## Notes on elastic constant C44 and volume per atom in crystals of space group P3m1

Table of elastic constant C44 and volume per atom, calculated with PET-MAD-S 1.6+D3(BJ) in UPET, covering 11 crystals of space group P3m1. The mean atomic mass needs no calculation beyond the formula.

\begin{tabular}{lrrr}
\hline
crystal & C44 (GPa) & volume per atom (Å³) & mean atomic mass (u) \\
\hline
NaBiSe2 & 7 & 32.67 & 97 \\
Ag4I3Cl & 5 & 30.07 & 106 \\
Ca2BrCl3 & 6 & 28.62 & 44 \\
GaIn3Se4 & 9 & 28.16 & 91 \\
Ga2In2SeS3 & 10 & 24.54 & 68 \\
Zn2PBr & 8 & 23.11 & 60 \\
MgZnHgS3 & 17 & 22.35 & 64 \\
ZnHgS2 & 16 & 22.27 & 83 \\
Zn2CdHgS4 & 16 & 22.16 & 72 \\
Zn2BrCl3 & 7 & 21.89 & 53 \\
MgZn3S4 & 23 & 20.04 & 44 \\
\hline
\end{tabular}

MgZn3S4 has the highest elastic constant C44, at 23 GPa. Ag4I3Cl has the lowest, at 5 GPa. The elastic constant C44 broadly runs against the volume per atom: a larger volume per atom usually comes with a lower elastic constant C44. Ga2In2SeS3 goes against this: its volume per atom is larger than that of Zn2BrCl3 (24.54 Å³ against 21.89 Å³), yet its elastic constant C44 of 10 GPa is higher than the 7 GPa of Zn2BrCl3.